Computed maximum atomic spin moment and ionisation energy for a set of films that contain iron

The table lists the maximum atomic spin moment and ionisation energy of 7 films that contain iron, calculated with r2SCAN in the unnamed code.

| crystal | crystal structure | film | max. spin moment of an atom (μB) | ionisation energy (eV) |
|---|---|---|---|---|
| Sr2Fe2Se2OF2(100) | I4/mmm | 4.0 Å | 3.388 | 4.4 |
| Sr2FeO3(010) | Immm | 7.6 Å | 3.410 | 2.2 |
| MgFeF4(100) | Cmmm | 10.0 Å | 3.437 | 4.5 |
| TiFeO3(0001) | R-3 | 9.2 Å | 3.494 | 4.1 |
| RbFeCl3(10-10) | P6_3/mmc | 12.2 Å | 3.548 | 3.8 |
| Sr2FeCuSO3(100) | P4/nmm | 7.7 Å | 3.911 | 3.5 |
| Ba2FeBiO6(110) | Fm-3m | 8.7 Å | 3.971 | 5.1 |

Maximum atomic spin moment ranges from 3.388 μB for Sr2Fe2Se2OF2(100) to 3.971 μB for Ba2FeBiO6(110). In this table, ionisation energy and maximum atomic spin moment show no clear relation.